Calculated electron affinity, minimum direct gap, ionisation energy and surface energy of 12 films that contain carbon (r2SCAN, GPAW 26.7.0).

| crystal | crystal structure | film | electron affinity (eV) | minimum direct gap (eV) | ionisation energy (eV) | surface energy (J/m²) |
|---|---|---|---|---|---|---|
| CO2(100) | P4_12_12 | 8.1 Å | 3.32 | 5.4 | 8.698 | 0.139 |
| BaCSNCl(010) | P2_1/m | 4.6 Å | 2.04 | 4.7 | 6.687 | 0.232 |
| NaCNO(11-20) | R3m | 8.6 Å | 1.26 | 5.1 | 6.378 | 0.266 |
| KCSN(010) | Pbcm | 16.4 Å | 1.59 | 4.7 | 6.192 | 0.212 |
| CsCSN(100) | Pnma | 7.9 Å | 0.91 | 4.8 | 5.676 | 0.129 |
| CaCd2C3N6(010) | C2/m | 5.3 Å | 2.65 | 2.9 | 5.367 | 0.568 |
| Si3Ge2C(11-20) | P3m1 | 3.6 Å | 4.36 | 0.9 | 5.150 | 0.583 |
| Ge5C(11-20) | P3m1 | 7.5 Å | 4.54 | 0.2 | 4.707 | 0.774 |
| SiGe2C(11-20) | P3m1 | 3.5 Å | 4.41 | 0.2 | 4.565 | 0.623 |
| ZrSiC2(11-20) | R3m | 6.6 Å | 2.69 | 1.1 | 3.610 | 1.468 |
| Na2PtC2(11-20) | P-3m1 | 4.5 Å | 1.85 | 1.0 | 2.840 | 0.469 |
| Ba2Li2CS(11-20) | P-6m2 | 8.3 Å | 1.98 | 0.3 | 2.292 | 0.463 |

A larger minimum direct gap tends to go with a higher ionisation energy, with some exceptions. Na2PtC2(11-20) is an exception: its minimum direct gap is larger than that of Ge5C(11-20) (1.0 eV against 0.2 eV), yet its ionisation energy is lower (2.840 eV against 4.707 eV). ZrSiC2(11-20) and Si3Ge2C(11-20) also depart from the tendency: the minimum direct gap of ZrSiC2(11-20) is larger (1.1 eV against 0.9 eV), but its ionisation energy is lower (3.610 eV against 5.150 eV). The 5 crystals that contain nitrogen have a mean minimum direct gap of 4.4 eV, the others one of 1.3 eV.